This table collects calculated values of effective electron mass and minimum direct gap for 16 crystals that contain germanium. The calculations used LDA as implemented in VASP. No calculation enters the mean atomic mass. It is derived from the formula of each crystal.

| crystal | structure | mean atomic mass (u) | electron mass (mₑ) | minimum direct gap (eV) |
|---|---|---|---|---|
| Si3Ge3N8 | R3 | 30 | 0.410 | 3.333 |
| ZrSiGeO6 | P2 | 32 | 0.673 | 4.588 |
| Ge5SnN8 | R-3m | 42 | 0.212 | 1.520 |
| Zr2SiGeO8 | C2/m | 34 | 0.452 | 1.291 |
| MgGeS3 | R-3 | 39 | 0.454 | 0.970 |
| YNbSiGeS8 | I-4m2 | 45 | 0.271 | 0.786 |
| K2Ge2Se5 | C2/c | 69 | 0.360 | 1.174 |
| ZrHfSiGeO8 | P-1 | 42 | 0.439 | 1.440 |
| Mg2ZrGeO6 | R3 | 31 | 0.608 | 4.205 |
| GeSnS4 | P3m1 | 53 | 0.318 | 0.732 |
| GeSn5N8 | I-4 | 56 | 0.089 | 0.477 |
| ZrGeO4 | Cmmm | 38 | 0.384 | 1.379 |
| Si3GeO8 | C2/m | 24 | 0.489 | 4.122 |
| YNbGe2O8 | I-4 | 38 | 2.102 | 2.991 |
| In2Cd3GeO8 | Cm | 55 | 0.151 | 0.553 |
| Si5GeN8 | Pm | 23 | 0.496 | 4.219 |

The minimum direct gap and the effective electron mass mostly rise together in this table. Ge5SnN8 and MgGeS3 form an exception. The minimum direct gap of Ge5SnN8 (1.520 eV) is larger than that of MgGeS3 (0.970 eV). Even so, the effective electron mass of Ge5SnN8 (0.212 mₑ) is smaller than that of MgGeS3 (0.454 mₑ). At 2.102 mₑ, the effective electron mass of YNbGe2O8 is the largest in the table. At the other end stands GeSn5N8, with 0.089 mₑ. The calculations leave open whether each of these crystals can be made. Some exist only as proposals on paper.